Elastic constant C13, elastic constant C11 and formation energy of crystals that contain copper

VASP calculations at the PBEsol level were carried out for 10 crystals that contain copper, and the resulting elastic constant C13, elastic constant C11 and formation energy are tabulated below.

```
crystal     structure  C13 (GPa)  C11 (GPa)  formation energy (eV/atom)
ScIn2Cu3O6      P-3m1      109.0     189.24                     -1.6017
CuSiO3            R3c      127.8     424.87                     -1.7263
CaCu5          P6/mmm       77.8     150.84                     -0.1047
In2NiCu2Au       P3m1       80.1     216.28                     -0.0674
Al2InCuO4       P-6m2       62.1     302.16                     -2.2031
Cs2CuSbF6      P4/mmm       17.3      95.36                     -2.1973
CuInS2           R-3m       52.6      78.29                     -0.3654
Cu2Ag2TeSe       P4mm       73.1     115.87                     -0.0136
Y2CuAgO4        P-6m2       88.6     183.10                     -2.3994
Al3NiCuRu        P3m1       92.9     301.95                     -0.5203
```

Where the elastic constant C13 is higher, the elastic constant C11 is, as a rule, higher too. An exception is formed by Y2CuAgO4 and Al2InCuO4: the elastic constant C13 of Y2CuAgO4 (88.6 GPa) is higher than that of Al2InCuO4 (62.1 GPa), yet its elastic constant C11 (183.10 GPa) is lower than that of Al2InCuO4 (302.16 GPa).